## Crystals that contain lanthanum: Young's modulus and formation energy

VASP was used with PBE to calculate Young's modulus and formation energy. The calculations cover 8 crystals that contain lanthanum. The table below gives the results.

| crystal | Young's modulus (GPa) | formation energy (eV/atom) |
|---|---|---|
| KLaZr2O6 (Fm-3m) | 217.38 | −3.11 |
| LaGaO3 (R-3c) | 195.46 | −2.68 |
| Ba2LaSbO6 (Fm-3m) | 138.38 | −2.61 |
| LaP (rock salt) | 111.37 | −1.60 |
| La2LuYO6 (P3m1) | 71.11 | −3.46 |
| Li2LaAl (Heusler) | 62.62 | −0.19 |
| LaHg (CsCl type) | 43.36 | −0.51 |
| LaAs (P6_3/mmc) | 33.26 | −1.35 |

- Crystals with a higher Young's modulus mostly have a lower formation energy.
- LaGaO3 and La2LuYO6 are an example of an exception. Although the Young's modulus of LaGaO3 is higher, at 195.46 GPa against 71.11 GPa, its formation energy is higher, at −2.68 eV/atom against −3.46 eV/atom.
- The mean formation energy is −2.96 eV/atom for the 4 crystals that contain oxygen and −0.91 eV/atom for all others.